**Calculated lattice parameter a, density and minimum direct gap for crystals of space group P3m1 that contain sulfur**

Here are 6 crystals of space group P3m1 that contain sulfur with their lattice parameter a, density and minimum direct gap. The values were calculated with PBE+U, using VASP. The mean atomic mass is not a result of the calculations. It follows directly from the formula.

| crystal | a (Å) | density (g/cm³) | mean atomic mass (u) | minimum direct gap (eV) |
|---|---|---|---|---|
| ZnPbS2 | 3.91 | 5.29 | 84.2 | 1.60 |
| Zn2SeS | 3.92 | 4.68 | 60.4 | 1.72 |
| ZnPbSeS | 3.94 | 5.66 | 95.9 | 1.62 |
| MgPbS2 | 4.14 | 4.26 | 73.9 | 1.77 |
| CdPbS2 | 4.26 | 5.18 | 95.9 | 1.89 |
| HgPbS2 | 4.28 | 6.24 | 118.0 | 0.80 |

On the whole, the lattice parameter a goes up with the mean atomic mass: where the mean atomic mass is higher, the lattice parameter a is mostly larger too. An example that does not fit is ZnPbS2, whose mean atomic mass of 84.2 u is higher than the 60.4 u of Zn2SeS, while its lattice parameter a, at 3.91 Å, is smaller than the 3.92 Å of Zn2SeS.